# Defect formation energy, maximum shift of a host atom and outward shift of the neighbours of point defects in crystals that contain carbon

For 13 point defects in crystals that contain carbon, the defect formation energy, maximum shift of a host atom and outward shift of the neighbours were calculated with PET-OMAD-S. The program used was UPET. The table below shows the results.

```
crystal,crystal structure,defect,defect formation energy (eV),max. shift of a host atom (Å),mean outward shift of neighbours (Å)
HfTi2CN2,P3m1,"N vacancy (next to 3 Hf and 3 Ti), cell of 23 atoms",3.4,0.08,0.048
Zr4Al2CN,P-3m1,"C-on-N antisite, cell of 32 atoms",1.8,0.07,0.008
Ti2Ta2NbC5,Cm,"Ti vacancy (site 2 of 2), cell of 29 atoms",6.4,0.07,0.043
Ti2GaC,P6_3/mmc,"Ti-on-Ga antisite, cell of 32 atoms",1.3,0.09,0.010
Si2GeSnC2,P3m1,"Sn vacancy, cell of 23 atoms",4.3,0.23,0.114
Ti3CN2,P-3m1,"Ti vacancy (next to 3 C and 3 N), cell of 23 atoms",5.9,0.08,0.054
Si2GeC,P6_3mc,"Ge-on-Si antisite (4-fold site), cell of 32 atoms",0.5,0.06,0.046
TiSiC2,P6_3mc,"Si vacancy, cell of 31 atoms",4.9,1.85,0.615
TiVC2,R-3m,"C vacancy, cell of 27 atoms",0.2,0.13,0.100
NbVC2,R-3m,"Nb vacancy, cell of 27 atoms",4.5,0.12,-0.033
Si3C,P-4m2,"Si vacancy (next to 2 C), cell of 31 atoms",1.0,0.49,0.288
Ti5CN4,C2/m,"Ti vacancy (next to 6 N), cell of 29 atoms",4.0,0.11,0.072
TaNb2WC2,P3m1,"C vacancy (next to 3 Nb and 3 W), cell of 23 atoms",2.1,0.05,0.004
```

When the crystals are compared by maximum shift of a host atom, those with a larger maximum shift of a host atom mostly also have a larger outward shift of the neighbours. Compare the Nb vacancy in NbVC2 and the Ge-on-Si antisite in Si2GeC. The Nb vacancy in NbVC2 has the larger maximum shift of a host atom, 0.12 Å against 0.06 Å. Its outward shift of the neighbours, however, is smaller: −0.033 Å against 0.046 Å.

For the 4 crystals that contain silicon, the mean maximum shift of a host atom is 0.66 Å, compared with 0.09 Å for the others. Of all crystals in the table, the Si vacancy in TiSiC2 has the largest maximum shift of a host atom and the C vacancy in TaNb2WC2 the smallest.

All defects here carry no charge. Their energies refer to atoms exchanged with the pure elements.